# Crystals of space group I-42d: minimum optical phonon frequency, band gap and effective electron mass

The table lists minimum optical phonon frequency, band gap and effective electron mass for 13 crystals of space group I-42d, calculated with PBEsol in the unnamed plane-wave code.

```
crystal  min. optical phonon at Γ (cm⁻¹)  band gap (eV)  electron mass (mₑ)
AlAuS2                               -30            0.7               0.143
MgHgTe2                               26            0.8               0.080
ScCuTe2                               39            1.0               1.523
ScCuSe2                               41            1.1               1.075
MgSiAs2                               71            1.1               0.345
MgHgS2                                35            1.2               0.166
ZnBeTe2                               66            1.9               0.344
NaInS2                                79            2.0               0.269
MgGeN2                               248            2.6               0.230
NaGaS2                                88            2.6               0.274
LiYS2                                 77            2.8               0.792
ZnBeS2                               112            3.0               0.390
NaAlS2                                95            3.5               0.282
```

The minimum optical phonon frequency ranges from -30 cm⁻¹ for AlAuS2 to 248 cm⁻¹ for MgGeN2. A higher minimum optical phonon frequency tends to go with a larger band gap in this set. Counterexample: MgGeN2, minimum optical phonon frequency 248 cm⁻¹, band gap 2.6 eV, against NaAlS2, minimum optical phonon frequency 95 cm⁻¹, band gap 3.5 eV. The minimum optical phonon frequency is higher for MgGeN2, the band gap smaller. NaAlS2 95 cm⁻¹, NaGaS2 88 cm⁻¹, NaInS2 79 cm⁻¹. The minimum optical phonon frequency decreases at every step down the group. As is usual for PBEsol, these band gaps are likely smaller than the measured ones. Where the phonon table shows a negative frequency, read it as imaginary. The structure in that form is not stable.